Net spin moments per atom for crystals of four elements

For a first look at crystals of four elements, the table shows the net spin moments per atom of 10 of them, as calculated with LAK in VASP. Before these calculations, the crystal structures had been relaxed with a different method, PBEsol. Unlike the other columns, the mean atomic mass is not calculated from the crystal structure but from the formula alone.

| crystal | structure | net moment per atom (μB) | mean atomic mass (u) |
|---|---|---|---|
| In2Fe9GeC3 | P-3m1 | 1.3 | 56 |
| Sr2ZrRuO6 | I4/m | 0.2 | 46 |
| BaMoP2O8 | C2/m | 0.2 | 35 |
| Rb2CuBr2Cl2 | Cmce | 0.1 | 66 |
| BaRu2PbO6 | P4/nbm | 0.4 | 64 |
| MnIn2PbTe4 | I-42m | 0.0 | 125 |
| MnIn2SnTe4 | I-42m | 0.0 | 114 |
| MnFe3Ni2Pt2 | Amm2 | 1.9 | 91 |
| Ti2Nb3CrN6 | P3m1 | 0.2 | 43 |
| Cs2VPbI6 | Fm-3m | 0.3 | 129 |

If you compare the net spin moment per atom with the mean atomic mass, no clear pattern shows up in this table.